Computed change in volume per atom and distance to the site's neighbours of selected vanadium-doped crystals

We report calculated change in volume per atom and distance to the site's neighbours for 12 vanadium-doped crystals. Calculations used r2SCAN in VASP.

```
crystal    crystal structure                     defect  change in volume (%)  mean distance to neighbours (Å)
Cu                       fcc  V-doped, cell of 27 atoms                  1.49                            2.563
ZrSiC2                  P3m1  V-doped, cell of 32 atoms                  0.20                            2.002
AlRu               CsCl type  V-doped, cell of 32 atoms                  0.00                            2.566
Au                       fcc  V-doped, cell of 27 atoms                 −0.32                            2.883
WMoO6                   P4mm  V-doped, cell of 32 atoms                 −0.46                            1.821
W3MoO12                 Pmm2  V-doped, cell of 32 atoms                 −0.67                            1.822
MgMoN2              P6_3/mmc  V-doped, cell of 32 atoms                 −0.72                            2.082
HfTiC                   Cmmm  V-doped, cell of 24 atoms                 −1.07                            2.069
Ta2NbN3                  R32  V-doped, cell of 24 atoms                 −1.49                            2.203
HfTiN2                P4/mmm  V-doped, cell of 32 atoms                 −1.59                            2.173
Cu2HgSnS4              I-42m  V-doped, cell of 32 atoms                 −1.95                            2.255
HfB2                  P6/mmm  V-doped, cell of 24 atoms                 −2.28                            2.459
```

V-doped Au has the largest distance to the site's neighbours in the table (2.883 Å), and V-doped WMoO6 has the smallest distance to the site's neighbours (1.821 Å). No correlation between distance to the site's neighbours and change in volume per atom can be identified from these values.